The mean nearest-neighbour distance, density and band gap of crystals that contain chromium, as calculated

The table below gives the mean nearest-neighbour distance, density and band gap of 7 crystals that contain chromium, as calculated with BLYP in SIESTA. The column with the mean atomic mass is given by the formula alone and is not a calculated result.

| crystal | structure | mean nearest-neighbour distance (Å) | density (g/cm³) | mean atomic mass (u) | band gap (eV) |
|---|---|---|---|---|---|
| CrOsW2O12 | Imm2 | 1.822 | 6.0 | 50.1 | 0.0 |
| Mn3CrO6 | R3 | 1.968 | 5.0 | 31.3 | 0.0 |
| V3CrO6 | R3 | 1.998 | 4.8 | 30.1 | 0.0 |
| CrFe3O6 | R3 | 1.950 | 5.0 | 31.6 | 0.4 |
| Cs2NaCrF6 | Fm-3m | 2.253 | 4.3 | 45.5 | 2.3 |
| Cr2AlC | P6_3/mmc | 2.166 | 5.1 | 35.7 | 0.0 |
| K2NaCrF6 | Fm-3m | 2.183 | 3.0 | 26.7 | 2.4 |

Where the density is higher, the mean nearest-neighbour distance is mostly smaller. An exception is seen with Cr2AlC and Mn3CrO6: Cr2AlC has the higher density (5.1 g/cm³ against 5.0 g/cm³), yet its mean nearest-neighbour distance (2.166 Å) is larger than that of Mn3CrO6 (1.968 Å). The mean nearest-neighbour distance is largest for Cs2NaCrF6 (2.253 Å) and smallest for CrOsW2O12 (1.822 Å). The band gaps given here were obtained with BLYP, which usually gives smaller values than measurement. With BLYP, volumes are usually slightly overestimated compared with measurement, which makes the densities slightly too low.